What the table holds is the work function and density of states near the Fermi level of 10 films that contain carbon, and every value comes from an r2SCAN calculation run in VASP 6.6.1. Before any of these calculations, the crystal structures had been relaxed with PBE, which is another method.

| crystal | crystal structure | film | work function (eV) | DOS within 0.2 eV of the Fermi level (states/eV per atom) |
|---|---|---|---|---|
| Ti2CN(10-10) | P-3m1 | 10.4 Å | 2.93 | 0.5 |
| Ti6CN5(010) | C2/m | 9.0 Å | 3.00 | 0.4 |
| Ti4CN(100) | Cmmm | 7.1 Å | 3.66 | 0.9 |
| Ti2Mo2CN(100) | Imm2 | 4.2 Å | 3.77 | 0.6 |
| V2AlC(10-10) | P6_3/mmc | 10.1 Å | 3.90 | 0.7 |
| Ti3Ta2NbC6(100) | C2/m | 9.3 Å | 3.98 | 0.4 |
| Ta2Nb2CN3(11-20) | P3m1 | 4.5 Å | 4.11 | 0.8 |
| ZrTa2C3(001) | Immm | 19.3 Å | 4.23 | 0.3 |
| TiVC2(10-10) | R-3m | 4.3 Å | 4.31 | 0.6 |
| Ta2NbCN2(010) | Amm2 | 4.6 Å | 4.45 | 1.0 |

Sorting these crystals by work function tells us nothing clear about their density of states near the Fermi level.